# Crystals of two elements: minimum direct gaps

For 12 crystals of two elements, minimum direct gaps were calculated with rev-vdW-DF2, using VASP 6.6.1. The results are tabulated below. All structures were relaxed with PBE+D3(BJ) before these calculations. Unlike the other columns, mean atomic mass is fixed by the formula.

```
crystal  structure  mean atomic mass (u)  minimum direct gap (eV)
BiI3           P-3                147.42                      2.4
SbI3           R-3                125.62                      2.0
PbO           Pbcm                111.60                      2.3
MgI2     CdI2 type                 92.70                      3.7
BiCl3          P-3                 78.83                      3.2
InS          P-6m2                 73.44                      0.6
WS3        P-42_1m                 70.00                      1.0
MoS2           R3m                 53.36                      1.8
GaS         P6_3mc                 50.89                      1.5
NbCl5         I4/m                 45.03                      1.7
SiP2          Pbam                 30.01                      0.6
Li2P3         C2/m                 21.36                      0.8
```

Mean minimum direct gap: 2.7 eV for the 3 crystals that contain iodine, 1.5 eV for the rest. The table shows a tendency for mean atomic mass to follow minimum direct gap. Crystals with a larger minimum direct gap mostly have a higher mean atomic mass. NbCl5 and InS go against this tendency. NbCl5 has the larger minimum direct gap (1.7 eV against 0.6 eV), yet its mean atomic mass is lower: 45.03 u against 73.44 u. BiCl3 is also an exception: it has the larger minimum direct gap (3.2 eV against 2.0 eV for SbI3), yet its mean atomic mass is lower, at 78.83 u against 125.62 u.